## Elemental crystals: Poisson's ratio and estimated Vickers hardness from calculation

This table reports the Poisson's ratio and estimated Vickers hardness of 11 elemental crystals, calculated with PBEsol using GPAW.

```json
[
  {"crystal": "Sn (P6_3/mmc)", "Poisson's ratio": 0.2714, "estimated Vickers hardness (GPa)": 3.51},
  {"crystal": "Si (Cmcm)", "Poisson's ratio": 0.2614, "estimated Vickers hardness (GPa)": 6.98},
  {"crystal": "Si (P6_3/mmc)", "Poisson's ratio": 0.2352, "estimated Vickers hardness (GPa)": 9.10},
  {"crystal": "Si (diamond)", "Poisson's ratio": 0.2316, "estimated Vickers hardness (GPa)": 9.24},
  {"crystal": "Ge (R-3)", "Poisson's ratio": 0.2300, "estimated Vickers hardness (GPa)": 6.46},
  {"crystal": "Ge (P4_32_12)", "Poisson's ratio": 0.1890, "estimated Vickers hardness (GPa)": 7.11},
  {"crystal": "C (diamond)", "Poisson's ratio": 0.0793, "estimated Vickers hardness (GPa)": 79.64},
  {"crystal": "C (P6_3/mmc)", "Poisson's ratio": 0.0769, "estimated Vickers hardness (GPa)": 80.86},
  {"crystal": "C (P4_32_12)", "Poisson's ratio": 0.0719, "estimated Vickers hardness (GPa)": 76.08},
  {"crystal": "C (R-3)", "Poisson's ratio": 0.0484, "estimated Vickers hardness (GPa)": 75.95},
  {"crystal": "C (Ia-3)", "Poisson's ratio": 0.0453, "estimated Vickers hardness (GPa)": 81.06}
]
```

Moving to entries with a higher Poisson's ratio, one usually finds that the estimated Vickers hardness is lower. One deviation concerns Si (P6_3/mmc) and Ge (R-3), where the Poisson's ratio is higher for Si (P6_3/mmc) (0.2352, compared with 0.2300 for Ge (R-3)) but the estimated Vickers hardness of Si (P6_3/mmc) (9.10 GPa) is higher than that of Ge (R-3) (6.46 GPa).